Crystals that contain oxygen compared by net spin moment per atom and band gap

Below you'll find net spin moment per atom and band gap for 7 crystals that contain oxygen. These are calculated values (HSE06, run in VASP). For the geometries, I used structures that had already been relaxed with PBE, a different method. The mean atomic mass doesn't come out of the calculations at all. It is fixed by the formula.

| crystal | mean atomic mass (u) | net moment per atom (μB) | band gap (eV) |
|---|---|---|---|
| GdAlO3 (R-3c) | 46.4 | 1.400 | 6.4 |
| MnO2 (fluorite) | 29.0 | 1.000 | 0.0 |
| CrRuO3 (R3c) | 40.2 | 0.000 | 2.0 |
| ZrTiMn2O6 (R3) | 34.5 | 0.000 | 3.6 |
| NdO (P6_3/mmc) | 80.1 | 1.935 | 0.0 |
| BaSrCu4B4O12 (I422) | 32.5 | 0.182 | 3.2 |
| GdGaO3 (R-3c) | 55.0 | 1.400 | 5.3 |

As a rule, a higher mean atomic mass goes along with a larger net spin moment per atom in this table, though it doesn't hold for every pair. CrRuO3 doesn't fit that tendency. Its mean atomic mass is higher than that of MnO2 (40.2 u against 29.0 u), yet its net spin moment per atom is smaller (0.000 μB against 1.000 μB).